# A table of distance to the site's neighbours and change in volume per atom for point defects in crystals that contain silicon

Using MACE-MPA-0+D3(BJ) in MACE, we obtained the distance to the site's neighbours and change in volume per atom of 21 point defects in crystals that contain silicon. The table shows them.

| crystal | crystal structure | defect | mean distance to neighbours (Å) | change in volume (%) |
|---|---|---|---|---|
| SiGeSnN4 | I2_12_12_1 | Ce-doped, cell of 28 atoms | 2.2367 | −2.1 |
| ZnSiO3 | R3m | 8.33% N | 1.7747 | −0.4 |
| ZnSiN2 | R3m | Ga-doped, cell of 28 atoms | 1.9322 | −0.2 |
| TiSiO4 | Cmmm | 6.25% F | 2.0357 | 0.4 |
| WMo2Si6 | C222 | 4.17% Al | 2.6173 | 0.4 |
| Si5GeN8 | Pm | C-doped, cell of 42 atoms | 1.7806 | 0.7 |
| TiSi5C6 | P3m1 | Sb-doped, cell of 48 atoms | 2.1224 | 0.8 |
| Ti3Si3N8 | P-6 | Sb-doped, cell of 42 atoms | 1.9946 | 1.2 |
| SiSnC2 | P3m1 | 11.1% Bi | 2.2683 | 1.2 |
| BaSi6N8 | Imm2 | 12.5% C | 1.7617 | 1.4 |
| Ti4Pt4SiGe3 | Amm2 | Zr-doped, cell of 24 atoms | 2.6270 | 1.4 |
| ZnSiP2 | I-42d | 10% Sn | 2.4901 | 1.7 |
| Y2Si2O7 | C2/m | 16.7% Al | 1.7565 | 1.9 |
| Mg4Si3SnN8 | C2 | Ga-doped, cell of 32 atoms | 1.9636 | 1.9 |
| Co2SiGe | P2_1 | 12.5% Sb | 2.6633 | 2.4 |
| Si2GeN4 | Pm | Sb-doped, cell of 28 atoms | 1.9378 | 2.5 |
| ZnAl2SiO6 | P-3m1 | Nb-doped, cell of 40 atoms | 2.0989 | 3.3 |
| SiGe | wurtzite | 12.5% In | 2.5770 | 3.4 |
| SiGeO4 | P2_1/c | Ag-doped, cell of 36 atoms | 2.0190 | 3.7 |
| SiGe5N8 | Pm | S-doped, cell of 28 atoms | 2.1934 | 3.9 |
| SiO2 | P4_2/mnm | Bi-doped, cell of 24 atoms | 2.0777 | 10.2 |

Distance to the site's neighbours and change in volume per atom vary without a clear pattern across the table. With similar distances to the site's neighbours of 2.0989 Å and 2.0777 Å, Nb-doped ZnAl2SiO6 and Bi-doped SiO2 still differ in change in volume per atom, at 3.3 % and 10.2 %.